For 15 crystals of three elements, the density and mean nearest-neighbour distance were calculated with r2SCAN using VASP, and the results are collected below. The listed mean atomic mass derives from composition alone, not from the calculations.

| crystal | structure | density (g/cm³) | mean atomic mass (u) | mean nearest-neighbour distance (Å) |
|---|---|---|---|---|
| TiAlPt2 | P4/mmm | 13.05 | 116.25 | 2.664 |
| WMo3N4 | P-3m1 | 10.89 | 65.96 | 2.162 |
| YRh3B | Pm-3m | 9.30 | 81.69 | 2.262 |
| ZrMo3N4 | P-3m1 | 8.58 | 54.39 | 2.189 |
| Hf2GeN4 | P-3m1 | 8.48 | 69.38 | 1.919 |
| ZrHfO4 | P2_1/c | 7.31 | 55.62 | 2.083 |
| TiNiSn | half-Heusler | 7.26 | 75.09 | 2.558 |
| Cr2GeC | P6_3/mmc | 7.10 | 47.16 | 2.126 |
| In3SbAs2 | Cm | 5.55 | 102.68 | 2.675 |
| CrWO6 | P4/nmm | 4.91 | 41.48 | 1.750 |
| Ti2GaSi | P6_3/mmc | 4.68 | 48.39 | 2.545 |
| Ca2Co2O5 | P4/mmm | 4.49 | 30.89 | 2.028 |
| MgBeSe2 | P-4m2 | 3.70 | 47.81 | 2.352 |
| CaMgO2 | Pmmn | 3.45 | 24.10 | 2.171 |
| MnHO2 | I4/m | 3.34 | 21.99 | 1.430 |

The mean nearest-neighbour distance is usually larger where the mean atomic mass is higher. The trend does not hold for Hf2GeN4 and MgBeSe2, among others: Hf2GeN4 has the higher mean atomic mass of the two (69.38 u against 47.81 u) but a smaller mean nearest-neighbour distance (1.919 Å against 2.352 Å). A further departure occurs for WMo3N4 and Ti2GaSi: although WMo3N4 has a higher mean atomic mass (65.96 u versus 48.39 u), its mean nearest-neighbour distance (2.162 Å) is smaller than that of Ti2GaSi (2.545 Å). MnHO2 sits at the bottom of the mean nearest-neighbour distance range with 1.430 Å, and In3SbAs2 at the top with 2.675 Å.